# Computed density and volume per atom for crystals that contain magnesium

This report covers 8 crystals that contain magnesium. Their density and volume per atom were obtained from PET-OMAD-S calculations carried out in UPET 0.3.1 and are given in the following table. The column for mean atomic mass requires no calculation, since it is determined by the formula.

| crystal | structure | density (g/cm³) | volume per atom (Å³) | mean atomic mass (u) |
|---|---|---|---|---|
| CaMgCdSb2 | P3m1 | 5.04 | 27.7 | 84.1 |
| Mg4PBr5 | P-62m | 3.14 | 27.9 | 52.8 |
| Mg2Ge | Pnma | 3.39 | 19.8 | 40.4 |
| Mg2SeS | Pmmn | 3.53 | 18.8 | 39.9 |
| Sr2MgMoO6 | I4/m | 5.33 | 12.2 | 39.1 |
| MgZn5O6 | C222 | 5.24 | 11.8 | 37.3 |
| MgZn4O5 | Cm | 5.14 | 11.8 | 36.6 |
| Ca3MgO4 | Pm-3m | 3.42 | 12.7 | 26.1 |

On the whole, mean atomic mass and volume per atom move in the same direction across the table, although individual crystals depart from this. MgZn5O6 and Ca3MgO4 form an exception: the higher mean atomic mass belongs to MgZn5O6 (37.3 u, compared with 26.1 u), whereas its volume per atom (11.8 Å³) is smaller than that of Ca3MgO4 (12.7 Å³). For the 4 entries that contain oxygen, the mean volume per atom amounts to 12.1 Å³, as against 23.6 Å³ for the remainder.